Calculated mean nearest-neighbour distance, minimum direct gap and elastic constant C13 in crystals of space group R-3m

Calculated mean nearest-neighbour distance, minimum direct gap and elastic constant C13 are given here for 15 crystals of space group R-3m. The method is WC, and the program is SIESTA 5.4.2.

| crystal | mean nearest-neighbour distance (Å) | minimum direct gap (eV) | C13 (GPa) |
|---|---|---|---|
| Na4HgAs2 | 2.778 | 0.714 | 9 |
| LiYS2 | 2.702 | 2.792 | 25 |
| In2BrCl | 3.168 | 0.988 | 22 |
| Tl2BrCl | 3.201 | 2.041 | 22 |
| Sn2SeS3 | 2.620 | 0.553 | 20 |
| LuTeF | 2.645 | 0.698 | 31 |
| MgZrN2 | 2.237 | 2.042 | 67 |
| Mg3ZnO4 | 2.116 | 3.323 | 79 |
| NaSbSe2 | 2.930 | 0.952 | 24 |
| Na7AgO4 | 2.121 | 1.110 | 28 |
| MgHgO2 | 2.022 | 2.236 | 57 |
| LiSbSe2 | 2.810 | 0.549 | 29 |
| MgGeN2 | 2.102 | 2.503 | 44 |
| RbYS2 | 2.883 | 2.808 | 25 |
| Cu7AgO4 | 1.848 | 0.409 | 110 |

The elastic constant C13 ranges from 9 GPa for Na4HgAs2 to 110 GPa for Cu7AgO4. Crystals with a larger mean nearest-neighbour distance mostly have a lower elastic constant C13. The rule has exceptions. The tendency fails for RbYS2 and Sn2SeS3. The mean nearest-neighbour distance is 2.883 Å for RbYS2 and 2.620 Å for Sn2SeS3. The elastic constant C13 is 25 GPa for RbYS2 and 20 GPa for Sn2SeS3, so that of RbYS2 is higher. Split the table by whether the crystals contain oxygen. The 4 that do have a mean elastic constant C13 of 68 GPa. The others have a mean of 29 GPa. For Mg3ZnO4 the mean nearest-neighbour distance is 2.116 Å, close to the 2.121 Å of Na7AgO4. The elastic constant C13 of Mg3ZnO4, 79 GPa, differs clearly from the 28 GPa of Na7AgO4.